Computed ionisation energy, surface energy and minimum direct gap of some films that contain strontium

For 13 films that contain strontium, the following table gives the ionisation energy, surface energy and minimum direct gap. All values were calculated with r2SCAN, using GPAW 26.7.0.

```
crystal           crystal structure    film  ionisation energy (eV)  surface energy (J/m²)  minimum direct gap (eV)
Sr2HfSnO6(100)                 I4/m  11.4 Å                   6.324                    1.4                    3.289
SrZrO3(100)                    Pnma   8.7 Å                   6.072                    1.3                    4.069
Sr2TiSnO6(100)               P4/mbm  11.3 Å                   6.530                    1.2                    2.977
SrZn2N2(11-20)                P-3m1   3.6 Å                   3.125                    1.1                    0.657
SrGaSiH(11-20)                 P3m1   8.4 Å                   4.082                    0.9                    0.876
SrHfSb2(11-20)                 R-3m   8.4 Å                   3.887                    0.8                    0.370
Sr3CrN3(0001)                P6_3/m   5.2 Å                   2.283                    0.7                    0.531
SrAl2GaAs(11-20)               P3m1   8.5 Å                   3.502                    0.6                    0.366
SrSO3(010)                   P2_1/m   5.3 Å                   5.992                    0.6                    5.058
BaSrF4(100)                  P4/nmm   6.3 Å                   6.482                    0.6                    5.990
Sr3As4(010)                    Fdd2  13.3 Å                   3.479                    0.6                    0.941
SrBrF(100)                   P4/nmm  10.4 Å                   6.063                    0.5                    4.917
SrTe(001)                 rock salt  13.4 Å                   4.754                    0.3                    2.312
```

By and large, ionisation energy and minimum direct gap rise together in this table, with a higher ionisation energy usually meaning a larger minimum direct gap. Compare Sr2TiSnO6(100) with SrSO3(010). The ionisation energy of Sr2TiSnO6(100) is 6.530 eV, that of SrSO3(010) 5.992 eV, and yet the minimum direct gap of Sr2TiSnO6(100) (2.977 eV) is smaller than that of SrSO3(010) (5.058 eV). Of all the crystals listed, BaSrF4(100) has the largest minimum direct gap (5.990 eV) and SrAl2GaAs(11-20) the smallest (0.366 eV).